Calculations with SevenNet-0 in SevenNet gave the density and mean nearest-neighbour distance of 17 crystals that contain oxygen. The table shows the results. The column for mean atomic mass does not come from the calculations. It is taken from the formula.

```json
[
  {"crystal": "TiGeO4 (P6_3mc)", "mean atomic mass (u)": 31, "density (g/cm³)": 2.21, "mean nearest-neighbour distance (Å)": 1.7582},
  {"crystal": "NaAlO2 (P4_12_12)", "mean atomic mass (u)": 20, "density (g/cm³)": 2.64, "mean nearest-neighbour distance (Å)": 1.9107},
  {"crystal": "MgV2O6 (C2/m)", "mean atomic mass (u)": 25, "density (g/cm³)": 2.93, "mean nearest-neighbour distance (Å)": 1.7644},
  {"crystal": "V2O5 (C2/c)", "mean atomic mass (u)": 26, "density (g/cm³)": 4.02, "mean nearest-neighbour distance (Å)": 1.7389},
  {"crystal": "W2GeSnO10 (Pm)", "mean atomic mass (u)": 51, "density (g/cm³)": 4.68, "mean nearest-neighbour distance (Å)": 1.8685},
  {"crystal": "K2PbO3 (Cmc2_1)", "mean atomic mass (u)": 56, "density (g/cm³)": 4.73, "mean nearest-neighbour distance (Å)": 2.3250},
  {"crystal": "LiGaO2 (R-3m)", "mean atomic mass (u)": 27, "density (g/cm³)": 4.91, "mean nearest-neighbour distance (Å)": 2.0621},
  {"crystal": "NbSbO4 (I-4m2)", "mean atomic mass (u)": 46, "density (g/cm³)": 4.97, "mean nearest-neighbour distance (Å)": 2.0582},
  {"crystal": "ZrHfTi2O8 (C222)", "mean atomic mass (u)": 41, "density (g/cm³)": 5.18, "mean nearest-neighbour distance (Å)": 2.0000},
  {"crystal": "Cu2GeO4 (I4_1/amd)", "mean atomic mass (u)": 38, "density (g/cm³)": 5.41, "mean nearest-neighbour distance (Å)": 1.8385},
  {"crystal": "Ba2LaTaO6 (Pmm2)", "mean atomic mass (u)": 69, "density (g/cm³)": 6.14, "mean nearest-neighbour distance (Å)": 2.1572},
  {"crystal": "LaInO (P4/nmm)", "mean atomic mass (u)": 90, "density (g/cm³)": 6.22, "mean nearest-neighbour distance (Å)": 2.6337},
  {"crystal": "Ga2Cd3GeO8 (Cm)", "mean atomic mass (u)": 48, "density (g/cm³)": 6.32, "mean nearest-neighbour distance (Å)": 2.0015},
  {"crystal": "WO3 (P4/ncc)", "mean atomic mass (u)": 58, "density (g/cm³)": 6.68, "mean nearest-neighbour distance (Å)": 1.8870},
  {"crystal": "LaLuTi2O6 (I-42m)", "mean atomic mass (u)": 51, "density (g/cm³)": 7.07, "mean nearest-neighbour distance (Å)": 2.0852},
  {"crystal": "Cd2SnO4 (Pbam)", "mean atomic mass (u)": 58, "density (g/cm³)": 7.27, "mean nearest-neighbour distance (Å)": 2.1602},
  {"crystal": "IrO2 (fluorite)", "mean atomic mass (u)": 75, "density (g/cm³)": 12.36, "mean nearest-neighbour distance (Å)": 2.1387}
]
```

The mean atomic mass and the mean nearest-neighbour distance tend to rise together. A higher mean atomic mass usually goes with a larger mean nearest-neighbour distance. W2GeSnO10 and LiGaO2 break the pattern. The mean atomic mass is 51 u for W2GeSnO10 and 27 u for LiGaO2. The mean nearest-neighbour distance is 1.8685 Å for W2GeSnO10 and 2.0621 Å for LiGaO2, so that of W2GeSnO10 is smaller. TiGeO4 likewise goes against the tendency when set beside NaAlO2. Its mean atomic mass of 31 u exceeds the 20 u of NaAlO2. However, the mean nearest-neighbour distance of TiGeO4 is smaller: 1.7582 Å, against 1.9107 Å for NaAlO2.